Using VASP with rev-vdW-DF2, the degree of spin polarisation near the Fermi level, net spin moment per atom and density of states near the Fermi level were calculated for 8 crystals that contain ruthenium, and the results are gathered in the table. All calculations start from structures that had already been relaxed with PBEsol.

| crystal | structure | degree of spin polarisation (%) | net moment per atom (μB) | DOS within 0.2 eV of the Fermi level (states/eV per atom) |
|---|---|---|---|---|
| BaSrRu2O6 | Imm2 | 9.7 | 0.3 | 0.51 |
| La2AlRuO6 | P4/mmm | 10.7 | 0.0 | 0.34 |
| NbCoAgRu | Pmmm | 62.3 | 0.2 | 0.70 |
| AlCoCuRu | P4mm | 35.4 | 0.4 | 1.21 |
| Sr2ZrRuO6 | I4/m | 92.7 | 0.2 | 0.27 |
| CoNiPtRu | Pmmm | 11.8 | 0.6 | 1.68 |
| CoRuSi2 | P2_1 | 10.6 | 0.2 | 0.63 |
| Co8PdRu | P2/m | 39.5 | 1.3 | 1.31 |

The net spin moment per atom and the density of states near the Fermi level tend to rise together, with a larger net spin moment per atom generally accompanied by a higher density of states near the Fermi level. BaSrRu2O6 does not fit this tendency: its net spin moment per atom is larger than that of NbCoAgRu (0.3 μB against 0.2 μB), yet its density of states near the Fermi level is lower (0.51 states/eV per atom against 0.70 states/eV per atom). Taken as a group, the 3 crystals that contain oxygen show a mean net spin moment per atom of 0.2 μB. For the remaining crystals the mean is 0.5 μB.